For 11 crystals of space group R3m, the table gives the lattice thermal conductivity at 300 K and minimum direct gap. The values come from calculations with r2SCAN, carried out in the unnamed plane-wave code. The mean atomic mass is not a result of the calculations. It follows directly from the formula.

| crystal | lattice thermal conductivity at 300 K (W/(m K)) | mean atomic mass (u) | minimum direct gap (eV) |
|---|---|---|---|
| Si7Ge | 74 | 34 | 1.639 |
| AlGa3InN5 | 69 | 42 | 1.166 |
| InGaZnO4 | 22 | 45 | 1.765 |
| Al7Sb2As2P3 | 28 | 48 | 0.990 |
| Ga3In2N5 | 54 | 51 | 0.529 |
| Ga3In2P5 | 31 | 59 | 1.208 |
| Al7Sb6As | 37 | 71 | 0.819 |
| Al2GaIn2As5 | 19 | 73 | 0.628 |
| AlIn3As2P2 | 23 | 73 | 0.919 |
| Al2GaIn2Sb5 | 14 | 96 | 0.242 |
| Zn5Cd2Te7 | 5 | 103 | 1.353 |

The lattice thermal conductivity at 300 K is highest for Si7Ge (74 W/(m K)). It is lowest for Zn5Cd2Te7 (5 W/(m K)). Where the mean atomic mass is higher, the lattice thermal conductivity at 300 K is usually lower. One exception is Al7Sb6As. Its mean atomic mass of 71 u exceeds the 45 u of InGaZnO4, but its lattice thermal conductivity at 300 K (37 W/(m K)) is higher than that of InGaZnO4 (22 W/(m K)).